**Data brief: lattice parameter a, formation energy and c-axis lattice thermal conductivity at 300 K of crystals of space group R3m that contain phosphorus**

The lattice parameter a, formation energy and c-axis lattice thermal conductivity at 300 K of 9 crystals of space group R3m that contain phosphorus were computed at the PBEsol level with VASP. The table below gives the results. No calculation was needed for the mean atomic mass, which followed from the formula.

| crystal | a (Å) | formation energy (eV/atom) | mean atomic mass (u) | c-axis lattice thermal conductivity at 300 K (W/(m K)) |
|---|---|---|---|---|
| Al4Sb3P | 4.24 | -0.17 | 63.02 | 15 |
| AlTlAsP | 4.14 | -0.12 | 84.31 | 12 |
| InSiP | 4.02 | -0.08 | 57.96 | 26 |
| AlGa2In2P5 | 3.97 | -0.33 | 55.09 | 20 |
| Al3Ga2As3P2 | 3.95 | -0.42 | 50.71 | 20 |
| Al2GaInP4 | 3.93 | -0.42 | 45.30 | 13 |
| Al4AsP3 | 3.91 | -0.53 | 34.47 | 27 |
| AlSiP | 3.85 | -0.33 | 28.68 | 55 |
| GaSiP | 3.83 | -0.25 | 42.93 | 43 |

Crystals with a higher mean atomic mass mostly had a lower c-axis lattice thermal conductivity at 300 K. InSiP (mean atomic mass 57.96 u, c-axis lattice thermal conductivity at 300 K 26 W/(m K)) and Al2GaInP4 (mean atomic mass 45.30 u, c-axis lattice thermal conductivity at 300 K 13 W/(m K)) did not fit: the crystal with the higher mean atomic mass had the higher c-axis lattice thermal conductivity at 300 K. Down one group of the periodic table, the c-axis lattice thermal conductivity at 300 K fell steadily: AlSiP 55 W/(m K), GaSiP 43 W/(m K), InSiP 26 W/(m K). The c-axis lattice thermal conductivity at 300 K was highest for AlSiP, with 55 W/(m K), and lowest for AlTlAsP, with 12 W/(m K). For the 3 entries that contain silicon, the mean c-axis lattice thermal conductivity at 300 K came to 41 W/(m K). For the others it came to 18 W/(m K).